For 9 crystals with the spinel structure I calculated the lattice parameter a, formation energy and density with PET-OMat-S, using UPET 0.3.1, and collected the results below. Mean atomic mass comes from the formula alone, not from the calculations.

| crystal | mean atomic mass (u) | a (Å) | formation energy (eV/atom) | density (g/cm³) |
|---|---|---|---|---|
| MgAl2S4 | 29.5 | 10.241 | -1.19 | 2.6 |
| Sc2CdS4 | 47.2 | 10.832 | -1.57 | 3.5 |
| MgSc2Se4 | 61.4 | 11.240 | -1.57 | 4.0 |
| Mn2NiS4 | 42.4 | 9.585 | -0.62 | 4.5 |
| Sc2ZnSe4 | 67.3 | 11.083 | -1.40 | 4.6 |
| Co2NiS4 | 43.5 | 9.339 | -0.47 | 5.0 |
| Cr2CuSe4 | 69.1 | 10.393 | -0.48 | 5.7 |
| Mn2ZnTe4 | 98.0 | 11.513 | -0.25 | 6.0 |
| Lu2CdSe4 | 111.2 | 11.641 | -1.49 | 6.6 |

As a rule, though with exceptions, the mean atomic mass is higher where the lattice parameter a is larger. MgAl2S4 and Co2NiS4 go against this. MgAl2S4 has the larger lattice parameter a of the two (10.241 Å against 9.339 Å), yet its mean atomic mass is lower: 29.5 u against 43.5 u.

A further exception: MgSc2Se4 has a larger lattice parameter a than Cr2CuSe4 (11.240 Å and 10.393 Å), and still its mean atomic mass of 61.4 u is lower than the 69.1 u of Cr2CuSe4. Of all the crystals here, Co2NiS4 has the smallest lattice parameter a, 9.339 Å, and Lu2CdSe4 the largest, 11.641 Å.